**Tin-doped crystals: maximum gap near the Fermi level, distance to the site's neighbours and change in volume per atom**

The following table gives maximum gap near the Fermi level, distance to the site's neighbours and change in volume per atom for each of 11 tin-doped crystals, as calculated at the LDA level in the unnamed code.

```
crystal    crystal structure                      defect  max. gap near the Fermi level (eV)  mean distance to neighbours (Å)  change in volume (%)
AlGaBi2O6                 R3  Sn-doped, cell of 40 atoms                                 1.4                            2.280                 -0.46
AlGa3P4                P-43m  Sn-doped, cell of 32 atoms                                 1.3                            2.501                  1.28
SiGe3                   C2/m  Sn-doped, cell of 48 atoms                                 0.2                            2.557                  1.28
InPS4                    I-4  Sn-doped, cell of 30 atoms                                 2.1                            2.385                  1.61
SrTiO3      cubic perovskite  Sn-doped, cell of 40 atoms                                 1.9                            1.994                  1.67
GaAs                wurtzite  Sn-doped, cell of 48 atoms                                 0.4                            2.607                  1.67
AlGaInAs3                 Cm  Sn-doped, cell of 36 atoms                                 0.4                            2.621                  1.88
MgSiO3                   R-3  Sn-doped, cell of 70 atoms                                 3.4                            2.313                  2.56
Al3GaO6                   R3  Sn-doped, cell of 40 atoms                                 3.5                            2.167                  2.67
GaAlAs2                   Cm  Sn-doped, cell of 24 atoms                                 0.6                            2.621                  2.75
InGaZnO4                 R3m  Sn-doped, cell of 28 atoms                                 0.9                            2.020                  3.68
```

The maximum gap near the Fermi level and the distance to the site's neighbours tend to move in opposite directions: a larger maximum gap near the Fermi level usually comes with a smaller distance to the site's neighbours. An exception is found in Sn-doped InPS4 and Sn-doped InGaZnO4. The maximum gap near the Fermi level is 2.1 eV for Sn-doped InPS4 and 0.9 eV for Sn-doped InGaZnO4, so Sn-doped InPS4 has the larger maximum gap near the Fermi level, while its distance to the site's neighbours, 2.385 Å, is larger than that of Sn-doped InGaZnO4, 2.020 Å. Among the entries, 5 contain oxygen. Their mean distance to the site's neighbours is 2.155 Å, compared with 2.549 Å for the rest.